### Calculated distance to the site's neighbours and change in volume per atom for iodine-doped crystals

The table lists the distance to the site's neighbours and change in volume per atom of 9 iodine-doped crystals, all calculated with SevenNet-0 in SevenNet 0.13.0.

| crystal | crystal structure | defect | mean distance to neighbours (Å) | change in volume (%) |
|---|---|---|---|---|
| Zn5Se2S3 | R3m | I-doped, cell of 30 atoms | 2.7511 | 3.218 |
| NbPbS2 | P6_3/mmc | I-doped, cell of 32 atoms | 2.7562 | 1.903 |
| MgSe | R3m | I-doped, cell of 24 atoms | 2.8721 | 1.888 |
| Li2Se | antifluorite | I-doped, cell of 48 atoms | 2.9304 | 3.070 |
| ZnCd3Se2S2 | P3m1 | I-doped, cell of 32 atoms | 2.9464 | 1.887 |
| CdS | P6_3mc | I-doped, cell of 48 atoms | 2.9728 | 1.684 |
| MgCdTe2 | P3m1 | I-doped, +1.6% biaxial strain in the (0001) plane, cell of 36 atoms | 3.0377 | 0.426 |
| BaCd2SeC | P3m1 | I-doped, −1% biaxial strain in the (0001) plane, cell of 30 atoms | 3.2526 | 1.767 |
| Na6BrClO2 | Fm-3m | I-doped, cell of 40 atoms | 3.2976 | 1.452 |

The table shows a tendency for the change in volume per atom to drop as the distance to the site's neighbours rises. Compare I-doped Li2Se and I-doped NbPbS2: the distance to the site's neighbours is 2.9304 Å for I-doped Li2Se and 2.7562 Å for I-doped NbPbS2, while the change in volume per atom is 3.070 % and 1.903 %. Against the tendency, the change in volume per atom of I-doped Li2Se is larger. A similar distance to the site's neighbours does not guarantee a similar change in volume per atom. I-doped Zn5Se2S3 and I-doped NbPbS2 have distances to the site's neighbours of 2.7511 Å and 2.7562 Å but changes in volume per atom of 3.218 % and 1.903 %. The mean distance to the site's neighbours is 2.8566 Å for the 4 crystals that contain sulfur and 3.0781 Å for the remaining ones.